This table contains 13 zinc-doped crystals that contain tin with their change in volume per atom and distance to the site's neighbours, calculated with PET-OMat-S in UPET.

```
crystal    crystal structure                      defect  change in volume (%)  mean distance to neighbours (Å)
Cd2SnO4                 Pbam  Zn-doped, cell of 28 atoms                  -1.7                             2.27
MgCdSn2O6                 R3  Zn-doped, cell of 40 atoms                  -1.3                             2.28
MnPtSn          half-Heusler  Zn-doped, cell of 24 atoms                   0.3                             2.70
LiPd2Sn              Heusler  Zn-doped, cell of 32 atoms                   0.6                             2.71
Ni3Cu3Sn2               Pmm2  Zn-doped, cell of 32 atoms                   0.7                             2.72
In2SnTe                I-42d  Zn-doped, cell of 32 atoms                  -1.7                             2.72
SnP                rock salt  Zn-doped, cell of 32 atoms                  -1.7                             2.74
CuSn               NiAs type  Zn-doped, cell of 32 atoms                   0.9                             2.76
Mn2HgSn                 Pmmm  Zn-doped, cell of 32 atoms                  -1.9                             2.85
MgCu4Sn                F-43m  Zn-doped, cell of 24 atoms                  -1.6                             2.91
Nb3Sn                  Pm-3n  Zn-doped, cell of 32 atoms                  -1.0                             2.91
Ag3Sn                   Pmmn  Zn-doped, cell of 32 atoms                  -0.1                             2.99
LiPt2Sn             P6_3/mmc  Zn-doped, cell of 32 atoms                   0.1                             3.09
```

Change in volume per atom: maximum 0.9 % for Zn-doped CuSn, minimum -1.9 % for Zn-doped Mn2HgSn. The values of distance to the site's neighbours give no clear indication of change in volume per atom here. For Zn-doped LiPd2Sn and Zn-doped In2SnTe, distance to the site's neighbours is nearly the same, 2.71 Å and 2.72 Å. Change in volume per atom, at 0.6 % and -1.7 %, is clearly different.